Each row of the table is one of 16 crystals of space group Pn-3m. The columns give the density and mean nearest-neighbour distance. All entries were obtained with PBE in GPAW.

| crystal | density (g/cm³) | mean nearest-neighbour distance (Å) |
|---|---|---|
| Hg3Bi2 | 9.4 | 3.0810 |
| Ag2O | 6.9 | 2.0838 |
| Sn3Bi2 | 6.6 | 3.1657 |
| Hg2S | 6.1 | 2.6719 |
| Cd3As2 | 6.0 | 2.7929 |
| Cu2O | 5.9 | 1.8713 |
| Zr2HO3 | 5.8 | 2.2015 |
| Zn3As2 | 5.5 | 2.5737 |
| Mg3Bi2 | 5.1 | 2.9612 |
| Cu2Se | 4.7 | 2.2751 |
| Zn3P2 | 4.6 | 2.4703 |
| Cu2S | 4.3 | 2.1552 |
| In2S | 3.1 | 2.8314 |
| Mg3As2 | 3.1 | 2.6911 |
| KNa3O2 | 2.3 | 2.5444 |
| Mg3P2 | 2.1 | 2.6066 |

- No crystal in the table exceeds the mean nearest-neighbour distance of Sn3Bi2, which is 3.1657 Å. None falls below that of Cu2O, which is 1.8713 Å.
- The densities and the mean nearest-neighbour distances of these crystals appear unrelated.
- The series Cu2O 1.8713 Å, Cu2S 2.1552 Å, Cu2Se 2.2751 Å differs in one element only. That element moves down its group, and the mean nearest-neighbour distance grows with each step.
- A similar density does not imply a similar mean nearest-neighbour distance. Cd3As2 has 6.0 g/cm³ and Cu2O has 5.9 g/cm³. The mean nearest-neighbour distances are 2.7929 Å and 1.8713 Å.

With PBE, volumes are usually slightly overestimated. This makes densities slightly too low.